### Calculated elastic constant C13, estimated Vickers hardness, elastic constant C12 and mean nearest-neighbour distance of crystals that contain indium

The table holds calculated elastic constant C13, estimated Vickers hardness, elastic constant C12 and mean nearest-neighbour distance for 6 crystals that contain indium. The method was r2SCAN, and the program was VASP.

```
crystal          C13 (GPa)  estimated Vickers hardness (GPa)  C12 (GPa)  mean nearest-neighbour distance (Å)
InAlSb2 (P3m1)          24                                 4         34                                 2.72
InBSbP (R3m)            34                                 7         39                                 2.20
In4Sb3P (P-4m2)         37                                 4         22                                 2.75
AlIn2P3 (P3m1)          39                                 6         48                                 2.45
In2SbP (P-4m2)          41                                 4         24                                 2.66
InAlN2 (P3m1)           98                                12        111                                 1.95
```

Crystals with a higher estimated Vickers hardness mostly have a smaller mean nearest-neighbour distance.